Crystals of space group Pm-3m, calculated minimum optical phonon frequency, volume per atom and maximum zone-centre phonon frequency without LO shift

I calculated the minimum optical phonon frequency, volume per atom and maximum zone-centre phonon frequency without LO shift for 14 crystals of space group Pm-3m with PBEsol, using VASP, and list the results below.

| crystal | min. optical phonon at Γ (cm⁻¹) | volume per atom (Å³) | max. phonon at Γ, no LO shift (cm⁻¹) |
|---|---|---|---|
| Sc3InN4 | 158.54 | 11.57 | 531.5 |
| LuSc3N | 146.09 | 18.91 | 331.8 |
| Nb4N | 138.12 | 15.38 | 603.2 |
| Ta3AlC | 132.73 | 15.39 | 714.1 |
| Lu3MgO | 98.74 | 20.15 | 382.0 |
| Lu3PbC | 87.10 | 21.01 | 452.5 |
| Sr3PCl3 | 56.80 | 30.22 | 225.9 |
| CeIr3B | 46.01 | 15.04 | 562.0 |
| Cs3TeF | 31.98 | 38.21 | 162.4 |
| SnPb3O | 31.67 | 24.96 | 100.9 |
| Li4Br3Cl | 28.95 | 18.96 | 235.7 |
| CaAl6 | -96.53 | 32.74 | 548.9 |
| Zn3SbAs | -114.98 | 21.81 | 298.6 |
| CdCo3O4 | -130.55 | 10.30 | 563.7 |

Where the volume per atom is larger, the maximum zone-centre phonon frequency without LO shift tends to be lower. The tendency does not hold for CaAl6 and Li4Br3Cl. Although CaAl6 has the larger volume per atom, 32.74 Å³ compared with 18.96 Å³, its maximum zone-centre phonon frequency without LO shift of 548.9 cm⁻¹ is higher than the 235.7 cm⁻¹ of Li4Br3Cl. Taking only the 3 crystals that contain nitrogen, the mean volume per atom is 15.29 Å³, compared with 22.62 Å³ for all other entries. A negative frequency in the table below is an imaginary one, and it shows that the structure is not stable in this arrangement.